### Calculated minimum direct gap and effective hole mass across crystals that contain potassium

The values of minimum direct gap and effective hole mass in the table come from rSCAN calculations in GPAW 26.7.0 on 7 crystals that contain potassium. Unlike the other columns, the mean atomic mass depends only on the formula.

| crystal | structure | minimum direct gap (eV) | hole mass (mₑ) | mean atomic mass (u) |
|---|---|---|---|---|
| KNbSe3 | R3m | 0.8 | 0.5 | 73.8 |
| KNbS3 | R3m | 1.5 | 0.7 | 45.6 |
| KInS2 | R-3m | 2.7 | 0.7 | 54.5 |
| KYS2 | R-3m | 3.4 | 0.6 | 48.0 |
| KLuS2 | R-3m | 3.6 | 0.5 | 69.5 |
| KH | rock salt | 3.8 | 1.2 | 20.1 |
| KLi7O4 | P-43m | 4.7 | 3.3 | 12.6 |

For the 4 crystals that contain sulfur, the mean effective hole mass is 0.6 mₑ, while the remaining crystals average 1.7 mₑ. Crystals with a higher mean atomic mass mostly have a smaller effective hole mass. An exception is KInS2, whose mean atomic mass of 54.5 u is higher than that of KYS2 (48.0 u), while its effective hole mass, 0.7 mₑ, is larger than that of KYS2, 0.6 mₑ.